**Calculated elastic constant C12, band gap, longitudinal speed of sound and elastic constant C11 of crystals that contain gallium**

For 7 crystals that contain gallium we collect here the elastic constant C12, band gap, longitudinal speed of sound and elastic constant C11, obtained from calculations with PBE in the unnamed code.

| crystal | C12 (GPa) | band gap (eV) | longitudinal speed of sound (km/s) | C11 (GPa) |
|---|---|---|---|---|
| Ga2O3 (R-3) | 138 | 2.418 | 6.694 | 338 |
| AlGa3P4 (P-4m2) | 26 | 1.619 | 6.369 | 154 |
| Ga3AsP2 (P3m1) | 40 | 0.946 | 5.528 | 142 |
| GaAlSb2 (R3m) | 28 | 0.166 | 4.270 | 90 |
| AlGa4Sb5 (I-4m2) | 16 | 0.000 | 4.070 | 88 |
| ScGaAu2S4 (P-3m1) | 33 | 0.811 | 3.937 | 77 |
| GaIn2SbAs2 (P-3m1) | 45 | 0.000 | 3.529 | 80 |

A useful split is between the 3 crystals that contain antimony and the others. The mean band gap is 0.055 eV for the former and 1.449 eV for the latter. As a rule, crystals with a larger band gap also tend to have a higher longitudinal speed of sound, though the tendency is not strict. Compare ScGaAu2S4 with GaAlSb2. Although ScGaAu2S4 has the larger band gap (0.811 eV versus 0.166 eV), its longitudinal speed of sound of 3.937 km/s is lower than that of GaAlSb2, which is 4.270 km/s.